Crystals of space group P4/mmm that contain oxygen: minimum direct gap, formation energy and density

Calculations with LDA in VASP 6.6.1 were carried out for 12 crystals of space group P4/mmm that contain oxygen. The table gives the resulting minimum direct gap, formation energy and density. The mean atomic mass listed in the table is not a calculated result. It follows directly from the chemical formula.

```
crystal     mean atomic mass (u)  minimum direct gap (eV)  formation energy (eV/atom)  density (g/cm³)
BaSn3Pb2O9                  70.1                      1.8                       -2.05             8.68
K2TaSbO6                    47.7                      1.6                       -2.50             6.42
KLaSn2O6                    51.1                      2.3                       -2.52             6.51
NbAlPb2O6                   63.0                      0.7                       -2.53             8.83
ScTaSn2O6                   55.9                      1.5                       -2.59             7.22
ZrHf2Pb3O9                  80.9                      2.4                       -2.85             9.82
LaAl2BiO6                   49.8                      3.3                       -3.12             7.94
La2ScGaO6                   48.8                      2.8                       -3.41             6.75
Ba2ScNbO6                   50.9                      0.5                       -3.46             6.21
Ca2ZrHfO6                   44.6                      3.6                       -3.57             5.57
KLaZr2O6                    45.6                      3.1                       -3.60             5.57
BaCaZr2O6                   45.6                      3.4                       -3.60             5.43
```

Of the crystals in the table, ZrHf2Pb3O9 has the highest density (9.82 g/cm³) and BaCaZr2O6 the lowest (5.43 g/cm³). There is a general tendency for the density to be higher in crystals whose mean atomic mass is higher. The tendency does not hold for KLaSn2O6 and LaAl2BiO6. Although the mean atomic mass of KLaSn2O6 is higher (51.1 u, compared with 49.8 u), its density of 6.51 g/cm³ is lower than the 7.94 g/cm³ of LaAl2BiO6. The volume per atom of KLaSn2O6 is 13.1 Å³, whereas that of LaAl2BiO6 is 10.4 Å³. This difference accounts for KLaSn2O6 being the less dense crystal, even though its atoms are heavier. The 3 crystals that contain lead have a mean density of 9.11 g/cm³, the remaining ones a mean of 6.40 g/cm³. Not all of the crystals considered need be obtainable in practice. Calculations of this kind do not decide the matter, and some exist only on paper.